We calculated the band gap and effective hole mass of 11 crystals that contain calcium with PBEsol, using FLEUR, and the results are given below. Before these calculations, the crystal structures were relaxed with r2SCAN. The mean atomic mass followed directly from the chemical formula.

\begin{tabular}{lrrr}
\hline
crystal & band gap (eV) & hole mass (mₑ) & mean atomic mass (u) \\
\hline
CsCaBr3 (cubic perovskite) & 4.295 & 1.35 & 82.54 \\
Ca2MgO3 (P-3m1) & 3.926 & 0.88 & 25.41 \\
Ca2TaAlO6 (Fm-3m) & 3.589 & 1.04 & 38.41 \\
CaO (rock salt) & 3.553 & 0.83 & 28.04 \\
SrCaO2 (P-3m1) & 3.217 & 1.08 & 39.92 \\
Rb2CaH4 (I4/mmm) & 3.123 & 1.47 & 30.72 \\
Ca2ZnO3 (P-3m1) & 3.050 & 0.88 & 32.26 \\
CaZrTiPbO6 (I-4) & 2.528 & 1.34 & 48.24 \\
Ca3SeS2 (P-3m1) & 2.033 & 0.48 & 43.89 \\
CaSe (rock salt) & 1.972 & 0.38 & 59.52 \\
Ca2ZrTiO6 (P4/mmm) & 1.664 & 1.49 & 31.52 \\
\hline
\end{tabular}

No clear relation between effective hole mass and band gap showed up in this table.